The following table contains calculated values of the band gap and Poisson's ratio for 11 crystals of space group Fd-3m that contain oxygen. The calculations were performed in VASP 6.6.1 with PBEsol.

```json
[
  {"crystal": "Lu2Si2O7", "band gap (eV)": 5.02, "Poisson's ratio": 0.251},
  {"crystal": "CsAlO2", "band gap (eV)": 4.37, "Poisson's ratio": 0.293},
  {"crystal": "Nb2Cd2O7", "band gap (eV)": 1.97, "Poisson's ratio": 0.283},
  {"crystal": "MnO2", "band gap (eV)": 0.32, "Poisson's ratio": 0.240},
  {"crystal": "Lu2Hf2O7", "band gap (eV)": 2.50, "Poisson's ratio": 0.268},
  {"crystal": "V2Cd2O7", "band gap (eV)": 1.45, "Poisson's ratio": 0.293},
  {"crystal": "KAlO2", "band gap (eV)": 2.87, "Poisson's ratio": 0.330},
  {"crystal": "Cd2Sb2O7", "band gap (eV)": 0.55, "Poisson's ratio": 0.284},
  {"crystal": "Ta2Zn2O7", "band gap (eV)": 1.63, "Poisson's ratio": 0.287},
  {"crystal": "Ta2Hg2O7", "band gap (eV)": 0.56, "Poisson's ratio": 0.303},
  {"crystal": "Ta2Cd2O7", "band gap (eV)": 2.00, "Poisson's ratio": 0.278}
]
```

The values of band gap do not follow those of Poisson's ratio in any recognizable pattern here. Where only one element changes, moving down a group of the periodic table, the band gap does not change in one direction throughout: Ta2Zn2O7 1.63 eV, Ta2Cd2O7 2.00 eV, Ta2Hg2O7 0.56 eV.

Band gaps from PBEsol are, as a rule, smaller than those measured.